Values of volume per atom, Young's modulus and formation energy are given for 11 crystals that contain nickel. All were calculated with SevenNet-l3i5 in SevenNet.

```json
[
  {"crystal": "Ni2Pd2SiGe3", "structure": "Pm", "volume per atom (Å³)": 14.9, "Young's modulus (GPa)": 75.8, "formation energy (eV/atom)": -0.41},
  {"crystal": "TiCoNiIr", "structure": "Pmmm", "volume per atom (Å³)": 12.8, "Young's modulus (GPa)": 174.1, "formation energy (eV/atom)": -0.48},
  {"crystal": "Co2Ni3Si10", "structure": "Immm", "volume per atom (Å³)": 13.0, "Young's modulus (GPa)": 89.3, "formation energy (eV/atom)": -0.43},
  {"crystal": "Ni3Pd2", "structure": "C2/m", "volume per atom (Å³)": 12.8, "Young's modulus (GPa)": 149.0, "formation energy (eV/atom)": 0.03},
  {"crystal": "NiCuAgSn", "structure": "Pmn2_1", "volume per atom (Å³)": 15.6, "Young's modulus (GPa)": 73.4, "formation energy (eV/atom)": -0.02},
  {"crystal": "NiCu2PdSn4", "structure": "P-3m1", "volume per atom (Å³)": 19.0, "Young's modulus (GPa)": 44.0, "formation energy (eV/atom)": -0.21},
  {"crystal": "NiCu4Ag", "structure": "Pm", "volume per atom (Å³)": 12.8, "Young's modulus (GPa)": 98.5, "formation energy (eV/atom)": 0.08},
  {"crystal": "CoNiPt6", "structure": "P4/mmm", "volume per atom (Å³)": 14.7, "Young's modulus (GPa)": 213.0, "formation energy (eV/atom)": -0.07},
  {"crystal": "NiPtSn2", "structure": "Pnnm", "volume per atom (Å³)": 19.3, "Young's modulus (GPa)": 79.5, "formation energy (eV/atom)": -0.42},
  {"crystal": "Ni2Pt2SiGe", "structure": "P3m1", "volume per atom (Å³)": 14.3, "Young's modulus (GPa)": 97.4, "formation energy (eV/atom)": -0.44},
  {"crystal": "FeNiMo4B4", "structure": "C2/m", "volume per atom (Å³)": 10.4, "Young's modulus (GPa)": 317.0, "formation energy (eV/atom)": -0.50}
]
```

A higher Young's modulus mostly goes with a smaller volume per atom in this set. Against the trend, CoNiPt6, although its Young's modulus (213.0 GPa) is higher than that of NiCu4Ag (98.5 GPa), has a volume per atom of 14.7 Å³, which is larger than the 12.8 Å³ of NiCu4Ag. NiPtSn2 and NiCuAgSn also depart from the tendency. NiPtSn2 has the higher Young's modulus (79.5 GPa vs. 73.4 GPa) but the larger volume per atom (19.3 Å³ vs. 15.6 Å³). Among the 3 crystals that contain tin, the Young's modulus averages 65.6 GPa. The other crystals average 151.8 GPa. Of all entries, FeNiMo4B4 has the highest Young's modulus, 317.0 GPa, and NiCu2PdSn4 the lowest Young's modulus, 44.0 GPa.